This memo covers 9 crystals that contain nitrogen. Their band gaps were calculated with VASP using G0W0@PBEsol, and the results are tabulated below. The geometries used here are those obtained from an earlier relaxation with PBE. Unlike the other columns, the mean atomic mass is fixed by the formula and not calculated.

```
crystal      structure  mean atomic mass (u)  band gap (eV)
B4P3N            P-43m                 18.77           1.31
Y2Sc3InN6         C2/m                 42.63           1.56
InAlN2             R3m                 42.45           1.58
ScAlGaN3          Imm2                 30.61           3.00
Al3InN4             Pm                 31.47           3.22
YScGa4N6            Cm                 41.40           3.56
ScAl2GaN4           Pm                 28.08           4.03
GaAlN2           P-4m2                 31.18           4.10
ZrHfSi2N4O2         P1                 41.39           4.46
```

Comparing band gap with mean atomic mass across the table shows no obvious pattern. For the 3 entries that contain indium, the mean band gap is 2.12 eV. The remaining entries have a mean of 3.41 eV. Of the crystals listed, ZrHfSi2N4O2 has the largest band gap (4.46 eV) and B4P3N the smallest (1.31 eV).